**Ionisation energy, minimum direct gap and electron affinity computed for films with (110) faces that contain germanium**

For 6 films with (110) faces that contain germanium, the table reports ionisation energy, minimum direct gap and electron affinity as obtained from calculations with PBEsol. These calculations were carried out in CP2K 2026.2.

| crystal | crystal structure | film | ionisation energy (eV) | minimum direct gap (eV) | electron affinity (eV) |
|---|---|---|---|---|---|
| HfPtGe(110) | half-Heusler | 4.3 Å | 4.28 | 0.217 | 4.1 |
| CdGeAs2(110) | I-42d | 4.2 Å | 5.18 | 0.966 | 4.2 |
| SiGe3(110) | C2/m | 11.4 Å, H-capped | 4.49 | 1.025 | 3.6 |
| SiGe(110) | zinc blende | 7.9 Å, H-capped | 4.61 | 1.259 | 3.4 |
| GeS2(110) | I-42d | 13.8 Å | 6.33 | 1.915 | 4.4 |
| SiGeO4(110) | I4_1md | 6.5 Å | 8.64 | 2.947 | 5.7 |

The minimum direct gap ranges from 0.217 eV for HfPtGe(110) to 2.947 eV for SiGeO4(110). Crystals with a larger minimum direct gap tend to have a higher ionisation energy. A counterexample is found in SiGe3(110) and CdGeAs2(110). With 1.025 eV against 0.966 eV, SiGe3(110) has the larger minimum direct gap. With 4.49 eV against 5.18 eV, its ionisation energy is still lower than that of CdGeAs2(110).